Here we collect 10 crystals that contain palladium. For each one the table gives the net spin moment per atom and Fermi velocity, calculated with r2SCAN using the unnamed plane-wave code. Before running these calculations, we relaxed all structures with PBE.

```
crystal           net moment per atom (μB)  mean Fermi velocity (×10⁵ m/s)
MnPd (R-3m)                            2.2                           5.696
FePd (R-3m)                            1.7                           3.973
MnCoNiPd (Pmmm)                        1.7                           4.713
FeCoPd2 (Pmmm)                         1.5                           4.012
FeCoPd2 (P4/mmm)                       1.5                           5.454
CoPd (C2/m)                            1.2                           3.387
CoNiPdPt (Pmmm)                        1.0                           3.377
CoNi2Pd (C2/m)                         0.9                           2.968
CoAgPdPt (Pmmm)                        0.7                           4.656
ZnCoPdPt (Pmm2)                        0.6                           5.864
```

Sorting by Fermi velocity does not bring any clear order into net spin moment per atom for this set. ZnCoPdPt comes out on top in Fermi velocity, at 5.864 ×10⁵ m/s, while CoNi2Pd sits at the bottom with 2.968 ×10⁵ m/s.